# Crystals that contain antimony: calculated density, density of states near the Fermi level, formation energy and mean nearest-neighbour distance

For 13 crystals that contain antimony, the density, density of states near the Fermi level, formation energy and mean nearest-neighbour distance were calculated with LDA in CP2K. The values are collected in the following table.

| crystal | structure | density (g/cm³) | DOS within 0.2 eV of the Fermi level (states/eV per atom) | formation energy (eV/atom) | mean nearest-neighbour distance (Å) |
|---|---|---|---|---|---|
| Cd6SbAs3 | R-3m | 6.5 | 0.311 | 0.159 | 2.7305 |
| InBSbAs | R3m | 6.6 | 0.353 | 0.150 | 2.2717 |
| Al4Sb3P | Cmmm | 5.3 | 0.478 | 0.142 | 2.7747 |
| SbP3 | Pm | 4.5 | 0.184 | 0.107 | 2.3570 |
| InSb | P4/mmm | 7.5 | 0.498 | 0.104 | 3.2671 |
| Ga3InBSb5 | R3m | 5.8 | 0.057 | 0.091 | 2.5335 |
| In4SbP2N | R3m | 5.6 | 0.108 | 0.004 | 2.4177 |
| InSb | rock salt | 7.3 | 0.607 | -0.015 | 2.9991 |
| Ga3InSb3As | P3m1 | 5.7 | 0.063 | -0.122 | 2.5852 |
| InSbTe3 | P2/m | 6.8 | 0.309 | -0.201 | 2.9633 |
| Co2SbP | P-6m2 | 8.2 | 0.690 | -0.232 | 2.3428 |
| GaGeSbS4 | I-4m2 | 4.6 | 0.129 | -0.329 | 2.4493 |
| InGeSbS4 | I-4m2 | 4.9 | 0.111 | -0.362 | 2.5559 |

With 0.159 eV/atom, the formation energy of Cd6SbAs3 is the highest in the table. That of InGeSbS4, -0.362 eV/atom, is the lowest. The values in the table reveal no clear connection between formation energy and density of states near the Fermi level.